Below are defect formation energy and outward shift of the neighbours for 13 lead vacancies. All numbers come from PET-OMat-S calculations run in UPET.

| crystal | crystal structure | defect | defect formation energy (eV) | mean outward shift of neighbours (Å) |
|---|---|---|---|---|
| GePb2 | I-4m2 | Pb vacancy (next to 4 Ge), cell of 29 atoms | 0.615 | -1.05 |
| GePb | zinc blende | Pb vacancy, cell of 31 atoms | 0.571 | -0.92 |
| Ta6SnPb | Pm-3 | Pb vacancy, cell of 31 atoms | 2.614 | -0.13 |
| SnPbTe2 | P4/nmm | Pb vacancy, cell of 31 atoms | 1.143 | -0.02 |
| Ni3Pb2S2 | R-3m | Pb vacancy (8-fold site), cell of 27 atoms | 1.247 | 0.04 |
| ZrTiPb2O6 | P4mm | Pb vacancy (site 2 of 2), cell of 29 atoms | 4.510 | 0.05 |
| Si3GePb3C5 | P3m1 | Pb vacancy (site 1 of 3), cell of 35 atoms | 4.176 | 0.06 |
| Pb5TeS4 | I4/m | Pb vacancy (next to 4 S and 2 Te), cell of 29 atoms | 1.492 | 0.06 |
| Ca3La3Pb2 | R-3m | Pb vacancy (site 2 of 2), cell of 31 atoms | 2.594 | 0.07 |
| PbS | rock salt | Pb vacancy, cell of 31 atoms | 1.005 | 0.08 |
| PbSnS2 | Amm2 | Pb vacancy, cell of 23 atoms | 1.795 | 0.08 |
| CdPbTeSe | R3m | Pb vacancy, cell of 27 atoms | 1.542 | 0.14 |
| Sn2Pb3Se2S3 | R3m | Pb vacancy (site 2 of 3), cell of 29 atoms | 1.225 | 0.18 |

Of all entries, the Pb vacancy in Sn2Pb3Se2S3 has the largest outward shift of the neighbours (0.18 Å) and the Pb vacancy in GePb2 the smallest (-1.05 Å). Within this set, the defect formation energy cannot be read off from the outward shift of the neighbours.

Neutral defects only. Atoms are exchanged with the pure elements in computing the energies.